### Crystals of space group R3m: elastic constant C33, elastic constant C13, mean nearest-neighbour distance and Young's modulus

Listed here are 7 crystals of space group R3m, each with its elastic constant C33, elastic constant C13, mean nearest-neighbour distance and Young's modulus as calculated in tblite at the GFN1-xTB level.

```
crystal,C33 (GPa),C13 (GPa),mean nearest-neighbour distance (Å),Young's modulus (GPa)
Si3Sn7,101.0,42.9,2.6282,54.40
Si2PbN4,268.8,82.7,1.9099,274.83
Al5As2P3,130.6,37.9,2.3963,86.75
Al4GaAs5,114.7,38.8,2.4225,73.93
B4As2PN,436.4,81.8,1.8574,256.44
Al5AsP4,133.6,37.0,2.3961,91.99
Ga2In5As3P4,115.9,44.1,2.5217,55.68
```

On the whole, the Young's modulus runs against the mean nearest-neighbour distance: where the mean nearest-neighbour distance is larger, the Young's modulus tends to be lower. The tendency does not hold for Si2PbN4 and B4As2PN. Although the mean nearest-neighbour distance of Si2PbN4 is larger (1.9099 Å against 1.8574 Å), its Young's modulus is higher than that of B4As2PN (274.83 GPa against 256.44 GPa).